The following table holds calculated minimum optical phonon frequency, maximum zone-centre phonon frequency without LO shift and mean nearest-neighbour distance for 9 crystals of space group P3m1 that contain nitrogen. The calculations used PBEsol and were run in GPAW 26.7.0.

| crystal | min. optical phonon at Γ (cm⁻¹) | max. phonon at Γ, no LO shift (cm⁻¹) | mean nearest-neighbour distance (Å) |
|---|---|---|---|
| B2PN | 265.38 | 977.7 | 1.69 |
| ZnGeN2 | 116.86 | 781.5 | 1.88 |
| NbVN2 | 113.09 | 647.6 | 1.90 |
| ScAl2N3 | 117.40 | 763.7 | 1.93 |
| CdGeN2 | 81.03 | 832.6 | 1.93 |
| LuCuNCl | -84.57 | 628.3 | 2.10 |
| ScInN2 | 122.00 | 562.4 | 2.11 |
| LuCuBrN | -40.47 | 608.2 | 2.13 |
| Al3P2N | 86.61 | 666.8 | 2.13 |

The mean nearest-neighbour distance and the maximum zone-centre phonon frequency without LO shift mostly move in opposite directions: crystals with a larger mean nearest-neighbour distance usually show a lower maximum zone-centre phonon frequency without LO shift. The tendency does not hold for Al3P2N and LuCuNCl. Although Al3P2N has a larger mean nearest-neighbour distance (2.13 Å, compared with 2.10 Å), its maximum zone-centre phonon frequency without LO shift is higher: 666.8 cm⁻¹ against 628.3 cm⁻¹. A negative frequency in the table should be read as an imaginary one. It signals that this form of the structure is not stable.